## Table: Poisson's ratio, shear modulus and volume per atom of crystals of four elements

Calculations with MACE-MPA-0+D3(BJ) in MACE gave the Poisson's ratio, shear modulus and volume per atom listed here. The table holds 13 crystals of four elements.

```
crystal             Poisson's ratio  shear modulus (GPa)  volume per atom (Å³)
InAgTeS (C2)                   0.39                  9.8                  28.5
Mg3Zn2CdTe6 (P3m1)             0.36                 13.9                  32.0
Ga5InTe5Se (Cm)                0.26                 15.6                  29.4
Zn4Si3GeSb8 (P-4)              0.36                 17.9                  27.5
GeSnSe2S2 (Pm)                 0.28                 17.9                  22.5
Cs3TaNb2O9 (P4mm)              0.37                 18.4                  18.7
Al2Ga4Sb3P3 (Pmm2)             0.29                 34.0                  24.0
Mg3Zn2CdO6 (Cm)                0.37                 35.0                  12.6
Hf2AsBrO2 (P2_1)               0.35                 42.8                  16.2
ZnGa4CdO8 (F-43m)              0.34                 60.3                  11.1
LaSc2GaO6 (R3)                 0.31                 66.6                  12.1
Ce2AlGaO6 (R-3)                0.31                 78.2                  11.2
YAl2GaO6 (R3)                  0.30                 86.3                  10.1
```

Compare shear modulus and volume per atom. In most cases, the crystal with the higher shear modulus has the smaller volume per atom. Mg3Zn2CdTe6 and InAgTeS are one exception. The shear modulus of Mg3Zn2CdTe6 is higher (13.9 GPa against 9.8 GPa). But its volume per atom is larger (32.0 Å³ against 28.5 Å³).